**Calculated Debye temperature and minimum optical phonon frequency of crystals of three elements**

This page gathers Debye temperature and minimum optical phonon frequency for 11 crystals of three elements. None of these numbers are measured. They come from PBEsol calculations run in VASP.

```
crystal,structure,elastic Debye temperature (K),min. optical phonon at Γ (cm⁻¹)
LiMg2Pt,Heusler,316.30,162.4
InAlN2,I-42d,549.00,146.0
GaInO2,R-3m,461.48,59.7
Cr3GaN,Pm-3m,614.99,100.5
AlGa2Sb3,I-4m2,263.20,48.8
Ru2SiGe,P2_1,455.44,135.6
Ni4Si3Ge,R3,386.84,106.3
Sc3InN4,Pm-3m,735.38,158.5
CsLaTe2,R-3m,158.19,51.4
TiSi2C3,Cmc2_1,774.18,212.2
Cd3Te2Se,P-3m1,208.71,23.1
```

The highest Debye temperature in the table belongs to TiSi2C3 (774.18 K). The lowest Debye temperature belongs to CsLaTe2 (158.19 K). Crystals with a higher Debye temperature tend to have a higher minimum optical phonon frequency as well, though not in every case. Compare Cr3GaN with LiMg2Pt: Cr3GaN has a higher Debye temperature (614.99 K versus 316.30 K), and still its minimum optical phonon frequency of 100.5 cm⁻¹ is lower than the 162.4 cm⁻¹ of LiMg2Pt. The 3 crystals that contain nitrogen have a mean Debye temperature of 633.12 K. For the others the mean is 378.04 K.